### Crystals of space group Pm, mean nearest-neighbour distance, longitudinal speed of sound and shear modulus

Calculated values, PET-OMAD-S in UPET: mean nearest-neighbour distance, longitudinal speed of sound and shear modulus for 13 crystals of space group Pm, one row per crystal. A caveat: calculations of this kind don't show which of these crystals can be made, and a few exist only in theory.

| crystal | mean nearest-neighbour distance (Å) | longitudinal speed of sound (km/s) | shear modulus (GPa) |
|---|---|---|---|
| Ba4I5Cl3 | 3.23 | 2.768 | 10.0 |
| ZnIn2SnN4 | 2.07 | 5.541 | 55.0 |
| TaSbO5 | 1.92 | 6.385 | 64.3 |
| Ga3AlN4 | 1.92 | 7.733 | 103.8 |
| Zn4TeSeS2 | 2.37 | 4.461 | 27.4 |
| Hf2GeN4 | 1.94 | 4.718 | 28.8 |
| Ti3WSi4 | 2.46 | 6.865 | 102.9 |
| TaNbP2 | 2.42 | 5.451 | 54.6 |
| Al2GaB5N8 | 1.62 | 11.320 | 171.9 |
| AlIn5As3P3 | 2.52 | 4.506 | 29.0 |
| Si3SnPbC3 | 2.04 | 4.639 | 28.9 |
| Ge6Te2Se3S | 2.68 | 3.590 | 24.1 |
| WSiC2 | 1.92 | 6.358 | 86.4 |

The mean nearest-neighbour distance runs from 1.62 Å for Al2GaB5N8 up to 3.23 Å for Ba4I5Cl3. As a rough rule, a larger mean nearest-neighbour distance comes with a lower longitudinal speed of sound in these crystals. Compare Ti3WSi4 and Hf2GeN4. The mean nearest-neighbour distance of Ti3WSi4 is larger (2.46 Å against 1.94 Å), and still its longitudinal speed of sound is higher (6.865 km/s against 4.718 km/s).